This table covers 6 point defects in crystals that contain tungsten. The distance to the site's neighbours, substitution energy and change in volume per atom shown for each were computed with rVV10, and the runs were done in the unnamed code.

```
crystal,crystal structure,defect,mean distance to neighbours (Å),substitution energy (eV),change in volume (%)
WMoTe2Se2,P3m1,"Bi-doped, cell of 48 atoms",2.9013,2.17,1.008
WMoTe2S2,P-6m2,"Re-doped, −1.6% biaxial strain in the (0001) plane, cell of 24 atoms",2.4349,1.67,-0.313
NbWSe3S,Pmm2,"V-doped, cell of 24 atoms",2.4697,0.74,-1.206
WMo3Te6Se2,P3m1,"Bi-doped, cell of 36 atoms",3.0016,2.81,3.280
WMo3Te4Se4,P3m1,"Bi-doped, cell of 36 atoms",2.9245,1.25,-0.104
W4Te7Se,P3m1,"Sb-doped, cell of 36 atoms",2.9910,2.70,2.732
```

Crystals with a larger change in volume per atom mostly have a larger distance to the site's neighbours as well, though the trend is not strict. One exception is Bi-doped WMoTe2Se2, with a change in volume per atom of 1.008 % and a distance to the site's neighbours of 2.9013 Å, compared with Bi-doped WMo3Te4Se4, with a change in volume per atom of -0.104 % and a distance to the site's neighbours of 2.9245 Å. Its change in volume per atom is larger, but its distance to the site's neighbours is smaller. The distance to the site's neighbours spans from 2.4349 Å for Re-doped WMoTe2S2 to 3.0016 Å for Bi-doped WMo3Te6Se2. For the defect energies, the defects are neutral and atoms are exchanged with the pure elements.